**Calculated layer spacing, minimum direct gap and mean nearest-neighbour distance for sheets that contain tellurium**

The table below lists the layer spacing, minimum direct gap and mean nearest-neighbour distance of 16 sheets that contain tellurium, calculated with PBE+D3(BJ) in VASP.

| crystal | form | layer spacing (Å) | minimum direct gap (eV) | mean nearest-neighbour distance (Å) |
|---|---|---|---|---|
| Al2TeSe | parallel, Se over Te | 8.9935 | 1.7 | 2.5494 |
| ZrHfTeO3 | 2 layers | 8.2245 | 1.3 | 2.1759 |
| MoTe2 | turned 180°, Te over Mo | 6.8553 | 1.1 | 2.7179 |
| GaInTeSe | turned 180°, Te over a hollow | 8.2314 | 1.0 | 2.6485 |
| WTeSe | turned 180°, Se over a hollow | 6.7729 | 0.9 | 2.6067 |
| WMoTe3S | 2 layers | 6.7769 | 0.8 | 2.5638 |
| Sc2Te2Se | 3 layers | 9.7196 | 0.8 | 2.8178 |
| BiAsTe2Se | 2 layers | 9.7020 | 0.6 | 2.9146 |
| SbAsTe2S | 3 layers | 9.5200 | 0.6 | 2.8282 |
| BiSbTe2Se | turned 180°, Te over Sb | 10.0515 | 0.6 | 3.0113 |
| InSbTe2Se | 3 layers | 9.5588 | 0.5 | 2.9114 |
| Bi3SbTe4Se2 | 2 layers | 9.9562 | 0.5 | 2.9907 |
| SbAsTeSe2 | 2 layers | 9.3855 | 0.5 | 2.7763 |
| BiAsTeSe2 | 3 layers | 9.4668 | 0.4 | 2.8046 |
| Sb2Te2Se | turned 180°, Se over a deeper Te | 9.9959 | 0.4 | 2.9492 |
| Ga2Sb4Te3Se6 | 2 layers | 9.6645 | 0.4 | 2.7068 |

The mean nearest-neighbour distance and the layer spacing broadly move together. A crystal with a larger mean nearest-neighbour distance will usually have a larger layer spacing, though not always. The trend does not hold everywhere. Compare MoTe2 and Al2TeSe, with a mean nearest-neighbour distance of 2.7179 Å and 2.5494 Å respectively. Although MoTe2 has the larger mean nearest-neighbour distance, its layer spacing of 6.8553 Å is smaller than the 8.9935 Å found for Al2TeSe. WTeSe and ZrHfTeO3 also go against the trend. The mean nearest-neighbour distance of WTeSe is larger than that of ZrHfTeO3 (2.6067 Å and 2.1759 Å respectively), but the layer spacing of WTeSe, at 6.7729 Å, is smaller than the 8.2245 Å found for ZrHfTeO3. A similar mean nearest-neighbour distance does not imply a similar layer spacing. For MoTe2 and Ga2Sb4Te3Se6 the mean nearest-neighbour distances are 2.7179 Å and 2.7068 Å, whereas the layer spacings are 6.8553 Å and 9.6645 Å. Of the crystals in the table, BiSbTe2Se has the largest mean nearest-neighbour distance (3.0113 Å) and ZrHfTeO3 the smallest mean nearest-neighbour distance (2.1759 Å).